Crystals of space group P-6 that contain silicon: calculated formation energy, bulk modulus and elastic constant C33

The formation energy, bulk modulus and elastic constant C33 of 6 crystals of space group P-6 that contain silicon were calculated with PET-OMat-S, using UPET 0.3.1, and are collected in the table.

\begin{tabular}{lrrr}
\hline
crystal & formation energy (eV/atom) & bulk modulus (GPa) & C33 (GPa) \\
\hline
Ir3Mo3SiGe2 & -0.1971 & 232 & 323.82 \\
Ni6SiGe2 & -0.3760 & 175 & 174.26 \\
Hf6SiSnB & -0.4643 & 127 & 191.24 \\
Ti6SiSnB & -0.5169 & 131 & 194.90 \\
Zr6SiSnB & -0.5383 & 117 & 171.21 \\
TiPt6Si2 & -0.6482 & 202 & 209.62 \\
\hline
\end{tabular}

A higher bulk modulus generally goes with a higher elastic constant C33 in this set. Ni6SiGe2 and Hf6SiSnB depart from this tendency. Ni6SiGe2 has the higher bulk modulus (175 GPa against 127 GPa), yet its elastic constant C33 (174.26 GPa) is lower than that of Hf6SiSnB (191.24 GPa). The elastic constant C33 does not change monotonically along Ti6SiSnB 194.90 GPa, Zr6SiSnB 171.21 GPa, Hf6SiSnB 191.24 GPa, although only one element is replaced by the next one down its group.